Isotopically pure lattice thermal conductivity at 300 K and minimum optical phonon frequency of crystals that contain oxygen

Calculated values of isotopically pure lattice thermal conductivity at 300 K and minimum optical phonon frequency for 20 crystals that contain oxygen follow. Method: r2SCAN. Program: unnamed code.

| crystal | structure | lattice thermal conductivity at 300 K, single isotopes (W/(m K)) | min. optical phonon at Γ (cm⁻¹) |
|---|---|---|---|
| HgO | P3_221 | 1.48 | 37.5 |
| NaIO3 | P6_3 | 1.71 | 87.2 |
| LiIO3 | P6_3 | 2.24 | 95.9 |
| Ta2O5 | Pbam | 3.31 | 45.9 |
| LiNbO3 | R3c | 4.49 | 156.1 |
| NaAlO2 | P4_12_12 | 5.08 | 60.3 |
| TiO2 | Pbcn | 7.71 | 147.4 |
| InPO4 | I4_1/amd | 7.83 | 108.2 |
| ZrO2 | Pca2_1 | 8.92 | 121.2 |
| HfO2 | Pca2_1 | 11.30 | 122.0 |
| SiO2 | I-42d | 13.81 | 142.2 |
| LuPO4 | I4_1/amd | 15.56 | 120.0 |
| YPO4 | I4_1/amd | 17.19 | 116.3 |
| ScPO4 | I4_1/amd | 17.34 | 124.7 |
| Ga2O3 | C2/m | 17.74 | 111.3 |
| LiAlO2 | P4_12_12 | 19.14 | 125.6 |
| Al2O3 | Cmc2_1 | 32.93 | 163.5 |
| Al2O3 | R-3c | 36.01 | 306.4 |
| Al2O3 | C2/m | 38.10 | 197.3 |
| CO2 | P4_12_12 | 50.18 | 164.9 |

Al2O3 (R-3c) has the highest minimum optical phonon frequency in the table (306.4 cm⁻¹), HgO the lowest minimum optical phonon frequency (37.5 cm⁻¹). A higher minimum optical phonon frequency tends to go with a higher isotopically pure lattice thermal conductivity at 300 K. Against this, LiNbO3 has a higher minimum optical phonon frequency than Ga2O3 (156.1 cm⁻¹ against 111.3 cm⁻¹) but a lower isotopically pure lattice thermal conductivity at 300 K (4.49 W/(m K) against 17.74 W/(m K)). Mean minimum optical phonon frequency: 170.6 cm⁻¹ for the 5 crystals that contain aluminium, 113.4 cm⁻¹ for the rest.